## Table of transverse speed of sound and net spin moment per atom for crystals of space group Fm-3m

The table below lists the transverse speed of sound and net spin moment per atom of 9 crystals of space group Fm-3m, calculated with PBEsol in VASP 6.6.1.

| crystal | transverse speed of sound (km/s) | net moment per atom (μB) |
|---|---|---|
| Sr2YFeO6 | 3.369 | 0.30 |
| Ba2TiRuO6 | 3.982 | 0.20 |
| Cs2ReCl6 | 1.256 | 0.33 |
| Ba2FeWO6 | 3.092 | 0.40 |
| Sr2HfFeO6 | 3.918 | 0.20 |
| TaFe3 | 2.820 | 1.25 |
| FeW3 | 2.620 | 0.46 |
| Ba2NiWO6 | 3.075 | 0.20 |
| MnNi6Sn | 3.023 | 0.59 |

In most cases, the crystals whose net spin moment per atom is larger are those whose transverse speed of sound is lower. MnNi6Sn and Cs2ReCl6 go against this tendency. The net spin moment per atom is 0.59 μB for MnNi6Sn and 0.33 μB for Cs2ReCl6, so it is larger for MnNi6Sn, but the transverse speed of sound of MnNi6Sn is higher: 3.023 km/s compared with 1.256 km/s. Comparing Sr2YFeO6 with Ba2NiWO6 gives another case of this kind. Of the two, Sr2YFeO6 has the larger net spin moment per atom (0.30 μB, compared with 0.20 μB), yet its transverse speed of sound (3.369 km/s) is higher than that of Ba2NiWO6 (3.075 km/s). The transverse speed of sound ranges from 1.256 km/s for Cs2ReCl6 to 3.982 km/s for Ba2TiRuO6.